Calculated values of mean nearest-neighbour distance, formation energy and band gap are given below for 10 crystals of space group P1. All were obtained with PBE using VASP 6.6.1.

```
crystal       mean nearest-neighbour distance (Å)  formation energy (eV/atom)  band gap (eV)
AlIn4Sb4As                                 2.6970                      -0.156           0.00
LiCuAgTeS3I                                2.4317                      -0.340           1.05
HfZn4Si2GeN8                               1.8667                      -0.636           2.37
Zn3Cd2HgS6                                 2.4113                      -0.623           1.13
Li3VTe4O12                                 1.8777                      -1.515           1.94
ZrHfSi2N4O2                                1.7824                      -1.760           2.95
Li3TaTe4O12                                1.9132                      -1.599           3.05
Zn3CdHg2S6                                 2.4137                      -0.537           0.86
Ba4Sn3PbS8                                 2.7680                      -1.320           1.48
In6Sb2As2PN                                2.4815                      -0.057           0.00
```

Where the formation energy is higher, the band gap is, as a rule, smaller. This tendency is not followed by LiCuAgTeS3I and Zn3CdHg2S6. Although LiCuAgTeS3I has the higher formation energy (-0.340 eV/atom against -0.537 eV/atom), its band gap is larger (1.05 eV against 0.86 eV).